On the net spin moment per atom, density of states near the Fermi level and work function of films with (11-20) faces that contain cobalt

In the table that follows, 13 films with (11-20) faces that contain cobalt are listed together with their net spin moment per atom, density of states near the Fermi level and work function. These values were not measured but calculated, with LDA in SIESTA. The atomic positions and cells had been relaxed with PBEsol before the present calculations were made.

| crystal | crystal structure | film | net moment per atom (μB) | DOS within 0.2 eV of the Fermi level (states/eV per atom) | work function (eV) |
|---|---|---|---|---|---|
| Al3Co(11-20) | R-3m | 4.2 Å | 0.27 | 0.967 | 4.08 |
| AlCo(11-20) | WC type | 5.4 Å | 0.30 | 0.980 | 4.17 |
| FeCoNi(11-20) | P3m1 | 4.9 Å | 1.68 | 1.315 | 4.29 |
| CoAg(11-20) | WC type | 5.3 Å | 0.85 | 1.101 | 4.39 |
| CoRh(11-20) | WC type | 6.5 Å | 1.22 | 1.706 | 4.51 |
| CoRu(11-20) | R-3m | 5.2 Å | 0.65 | 1.677 | 4.55 |
| CoNi(11-20) | R-3m | 6.1 Å | 1.19 | 1.430 | 4.59 |
| CoPd(11-20) | R-3m | 9.2 Å | 1.06 | 1.296 | 4.63 |
| Al3Co3Cu3Ir(11-20) | – | 8 Å, Co at the surface | 0.39 | 0.824 | 4.65 |
| Mn2Co2SiGe(11-20) | P-6m2 | 4.0 Å | 1.08 | 1.091 | 4.75 |
| CoPtO2(11-20) | R-3m | 7.0 Å | 0.17 | 0.634 | 4.78 |
| CoPt(11-20) | R-3m | 6.7 Å | 1.10 | 1.381 | 4.92 |
| ZnCoSO(11-20) | P3m1 | 5.2 Å | 0.75 | 0.621 | 5.02 |

Crystals with a larger net spin moment per atom tended to have a higher density of states near the Fermi level as well. This did not hold for Mn2Co2SiGe(11-20) and CoRu(11-20). The net spin moment per atom of Mn2Co2SiGe(11-20) was larger (1.08 μB against 0.65 μB), while its density of states near the Fermi level was lower (1.091 states/eV per atom against 1.677 states/eV per atom). The comparison of ZnCoSO(11-20) with Al3Co(11-20) gave one more exception. In spite of the larger net spin moment per atom of ZnCoSO(11-20), 0.75 μB compared with 0.27 μB, its density of states near the Fermi level of 0.621 states/eV per atom was lower than the 0.967 states/eV per atom of Al3Co(11-20).